Point defects in crystals that contain molybdenum: outward shift of the neighbours, maximum shift of a host atom and density of states near the Fermi level

Calculated values (PBEsol, VASP) of the outward shift of the neighbours, maximum shift of a host atom and density of states near the Fermi level are tabulated for 9 point defects in crystals that contain molybdenum.

```
crystal   crystal structure                                                           defect  mean outward shift of neighbours (Å)  max. shift of a host atom (Å)  DOS within 0.4 eV of the Fermi level (states/eV per atom)
PtIrMo6                Pm-3                              Ir-on-Pt antisite, cell of 32 atoms                                -0.009                           0.01                                                      1.066
WMoN                  I-4m2               N vacancy (next to 2 Mo and 4 W), cell of 29 atoms                                -0.096                           0.15                                                      0.570
WMoN2                  P3m1                                     Mo vacancy, cell of 35 atoms                                 0.046                           0.25                                                      0.540
MoN                P6_3/mmc                       Mo vacancy (site 1 of 2), cell of 31 atoms                                 0.029                           0.17                                                      0.397
NbWMoSi6               Fmm2  Si vacancy (next to 1 Mo, 1 Nb, 5 Si and 3 W), cell of 26 atoms                                -0.002                           0.13                                                      0.387
MoB2                   R-3m                        B vacancy (site 1 of 2), cell of 23 atoms                                 0.086                           0.09                                                      0.354
Zr3MoC4                R-3m                Mo-on-Zr antisite (site 1 of 2), cell of 32 atoms                                -0.088                           0.21                                                      0.291
WMoSi3Ge               P4mm                               W-on-Mo antisite, cell of 24 atoms                                 0.003                           0.00                                                      0.157
WMoSi4                 Cmmm                                     Mo vacancy, cell of 35 atoms                                -0.042                           0.08                                                      0.126
```

The B vacancy in MoB2 has the largest outward shift of the neighbours (0.086 Å) and the N vacancy in WMoN the smallest outward shift of the neighbours (-0.096 Å). The maximum shift of a host atom is of no clear help in judging the outward shift of the neighbours for these crystals.